For 8 sheets that contain sulfur, the work function, density of states near the Fermi level and mean nearest-neighbour distance were computed with PBEsol in VASP. The table shows them.

```
crystal     work function (eV)  DOS within 0.2 eV of the Fermi level (states/eV per atom)  mean nearest-neighbour distance (Å)
V2SnS6                    5.75                                                      0.714                                2.388
Ti2Sn2SeS7                6.08                                                      0.160                                2.455
PtS                       5.32                                                      0.526                                2.305
TiS2                      5.73                                                      0.166                                2.402
FeS                       4.87                                                      0.490                                2.147
Ta2PbS6                   5.89                                                      0.304                                2.507
Nb2ReS6                   5.73                                                      0.393                                2.407
Zr3VS8                    5.82                                                      0.358                                2.452
```

The density of states near the Fermi level is highest for V2SnS6 (0.714 states/eV per atom) and lowest for Ti2Sn2SeS7 (0.160 states/eV per atom). The mean nearest-neighbour distance and the density of states near the Fermi level mostly run opposite: where the mean nearest-neighbour distance is larger, the density of states near the Fermi level tends to be lower.

V2SnS6 and FeS go against this. The mean nearest-neighbour distance of V2SnS6 is larger (2.388 Å against 2.147 Å), but its density of states near the Fermi level is higher (0.714 states/eV per atom against 0.490 states/eV per atom). Likewise, the mean nearest-neighbour distance of Zr3VS8 is larger than that of TiS2 (2.452 Å and 2.402 Å), yet its density of states near the Fermi level is higher, with 0.358 states/eV per atom for Zr3VS8 and 0.166 states/eV per atom for TiS2. The mean nearest-neighbour distance of TiS2 is 2.402 Å, that of Nb2ReS6 2.407 Å, almost equal. Their densities of states near the Fermi level differ clearly, 0.166 states/eV per atom against 0.393 states/eV per atom.